## Calculated values of entropy at 298 K, Young's modulus, Grüneisen parameter and elastic constant C12 for crystals that contain silicon

Calculations with PBEsol in Quantum ESPRESSO 7.5 gave the entropy at 298 K, Young's modulus, Grüneisen parameter and elastic constant C12 of 13 crystals that contain silicon, which are listed in the table.

| crystal | entropy at 298 K (J/(K·mol of atoms)) | Young's modulus (GPa) | Grüneisen parameter at 300 K | C12 (GPa) |
|---|---|---|---|---|
| ZrPd2Si2 (I4/mmm) | 30 | 162.91 | 2.026 | 139.6 |
| SrSi2 (P4_332) | 31 | 81.85 | 1.297 | 50.6 |
| LaIr2Si2 (I4/mmm) | 30 | 264.35 | 1.567 | 138.7 |
| BaZn2Si2 (I4/mmm) | 34 | 126.02 | 1.553 | 35.3 |
| CaSi2 (R-3m) | 25 | 116.02 | 1.067 | 41.1 |
| ZrSiO4 (I4_1/amd) | 14 | 264.29 | 0.700 | 67.6 |
| ZrSiO (P4/nmm) | 21 | 298.67 | 1.984 | 114.3 |
| ZrSiS (P4/nmm) | 22 | 234.74 | 1.504 | 85.0 |
| BaSi2 (CdI2 type) | 32 | 96.16 | 1.160 | 37.2 |
| SiSe2 (P4_12_12) | 34 | 39.82 | 0.741 | 1.5 |
| LiInSi (half-Heusler) | 29 | 104.01 | 1.251 | 30.0 |
| BaMg2Si2 (I4/mmm) | 31 | 97.51 | 1.393 | 22.2 |
| Mo3Si (Pm-3n) | 25 | 359.03 | 1.760 | 151.9 |

- Across the table, the Young's modulus ranged from 39.82 GPa for SiSe2 to 359.03 GPa for Mo3Si.
- Where the elastic constant C12 was higher, the Young's modulus was usually higher too.
- An exception appeared between SrSi2 and BaZn2Si2. The elastic constant C12 was 50.6 GPa for SrSi2 and 35.3 GPa for BaZn2Si2, but the Young's modulus was 81.85 GPa and 126.02 GPa, so the Young's modulus of SrSi2 was lower.
- The 4 crystals that contain zirconium had a mean Young's modulus of 240.15 GPa. The others had a mean of 142.75 GPa.